Results for crystals that contain calcium: elastic constant C12, volume per atom and longitudinal speed of sound

Here I collect 7 crystals that contain calcium together with their elastic constant C12, volume per atom and longitudinal speed of sound. All values come from my own PBEsol calculations in VASP.

| crystal | structure | C12 (GPa) | volume per atom (Å³) | longitudinal speed of sound (km/s) |
|---|---|---|---|---|
| Ca2Pb | antifluorite | 15 | 35.6 | 3.60 |
| CaAuSb | half-Heusler | 46 | 25.1 | 3.69 |
| CaRu2As2 | I4/mmm | 94 | 17.7 | 5.19 |
| CaSi2 | P4_332 | 62 | 21.0 | 6.16 |
| CaSi2 | I4_1/amd | 51 | 20.0 | 6.48 |
| BaCaSn2O6 | Fm-3m | 84 | 13.5 | 6.68 |
| CaTiO3 | cubic perovskite | 101 | 11.4 | 9.21 |

Where the elastic constant C12 is higher, the volume per atom is mostly smaller. Not every pair fits. For CaRu2As2 and BaCaSn2O6 the elastic constant C12 is 94 GPa and 84 GPa, the volume per atom 17.7 Å³ and 13.5 Å³, so CaRu2As2 has the larger volume per atom in spite of its higher elastic constant C12. At one end of the range in volume per atom stands Ca2Pb with 35.6 Å³, at the other CaTiO3 with 11.4 Å³.